## Computed effective electron mass, formation energy, band gap and volume per atom for crystals that contain arsenic

The table below lists the effective electron mass, formation energy, band gap and volume per atom of 10 crystals that contain arsenic, as calculated with PBE+D3(BJ) in VASP 6.6.1.

| crystal | electron mass (mₑ) | formation energy (eV/atom) | band gap (eV) | volume per atom (Å³) |
|---|---|---|---|---|
| Al2AsPO8 (P222) | 0.67 | −1.9786 | 3.491 | 14.63 |
| Al2AsNO8 (P222) | 0.69 | −1.2666 | 2.791 | 14.41 |
| Bi2SbAsS4I4 (Pm) | 0.34 | −0.5355 | 1.322 | 28.87 |
| SbAsSeSI2 (Pm) | 0.28 | −0.4133 | 1.209 | 28.59 |
| As2SeSI2 (Pmn2_1) | 0.23 | −0.3365 | 1.109 | 27.17 |
| Sb7AsS12 (Pm) | 0.44 | −0.3565 | 1.086 | 23.16 |
| AgAsBr4 (C2/m) | 0.56 | −0.5558 | 1.083 | 28.03 |
| As2S3 (C2/m) | 0.32 | −0.2014 | 0.851 | 20.48 |
| MnZnAsCl (Cm) | 3.00 | −0.2813 | 0.426 | 23.36 |
| Al4Ga2Sb3As2P (Pm) | 0.09 | −0.1965 | 0.352 | 25.33 |

At the upper end of the range, Al2AsPO8 reaches a band gap of 3.491 eV. At the lower end stands Al4Ga2Sb3As2P, with 0.352 eV. In general, the larger the band gap, the lower the formation energy, with some exceptions. This does not hold for SbAsSeSI2 and AgAsBr4. The band gap is 1.209 eV for SbAsSeSI2 and 1.083 eV for AgAsBr4, while the formation energy is −0.4133 eV/atom and −0.5558 eV/atom, so the formation energy of SbAsSeSI2 is higher. Averaged over the 3 crystals that contain aluminium, the band gap is 2.211 eV. For the remaining crystals the mean is 1.012 eV.